Formation energy, effective electron mass and minimum direct gap computed for crystals of space group C2

For 6 crystals of space group C2, formation energy, effective electron mass and minimum direct gap were computed at the LDA level with the unnamed plane-wave code, as listed below.

| crystal | formation energy (eV/atom) | electron mass (mₑ) | minimum direct gap (eV) |
|---|---|---|---|
| LaNb2AlO8 | −3.157 | 0.992 | 3.19 |
| Mg5CdTe6 | −0.738 | 0.418 | 1.14 |
| LaYNb2O8 | −3.495 | 1.282 | 3.69 |
| Li2TaNbO6 | −2.881 | 1.357 | 3.73 |
| LaLuNb2O8 | −3.464 | 1.352 | 3.67 |
| LaScNb2O8 | −3.402 | 1.353 | 3.39 |

- The effective electron mass and the minimum direct gap tend to increase together across the table.
- Counterexample: LaScNb2O8, effective electron mass 1.353 mₑ, minimum direct gap 3.39 eV, against LaYNb2O8, effective electron mass 1.282 mₑ, minimum direct gap 3.69 eV. The effective electron mass is larger for LaScNb2O8, the minimum direct gap smaller.
- Li2TaNbO6 has the largest minimum direct gap in the table, 3.73 eV, and Mg5CdTe6 the smallest, 1.14 eV.